# Crystals of three elements, bulk modulus, mean nearest-neighbour distance, longitudinal speed of sound and shear modulus

I ran PET-OMat-S calculations in UPET for 8 crystals of three elements, and the table collects their bulk modulus, mean nearest-neighbour distance, longitudinal speed of sound and shear modulus.

```
crystal,structure,bulk modulus (GPa),mean nearest-neighbour distance (Å),longitudinal speed of sound (km/s),shear modulus (GPa)
CoNi2Pt,C2/m,179.34,2.519,4.9,94.6
MnAlCo2,P4/mmm,184.13,2.454,6.6,97.1
Ti3CdN,Pm-3m,147.74,2.267,6.3,69.1
Fe6CoPd,Amm2,171.49,2.480,5.6,71.4
ZrHfN2,Fdd2,236.93,2.270,6.4,141.6
NiCu2Sn,Amm2,125.72,2.596,4.5,47.5
FeNi6Pt,P4/mmm,193.04,2.497,5.4,89.2
Ta2AsP,Pc,190.50,2.559,5.3,105.5
```

I see a general tendency for a higher longitudinal speed of sound to go with a smaller mean nearest-neighbour distance. MnAlCo2 does not fit the trend. Compared with Ti3CdN, its longitudinal speed of sound is higher (6.6 km/s against 6.3 km/s), while its mean nearest-neighbour distance is larger (2.454 Å against 2.267 Å). Mean nearest-neighbour distance ranges from 2.267 Å for Ti3CdN up to 2.596 Å for NiCu2Sn.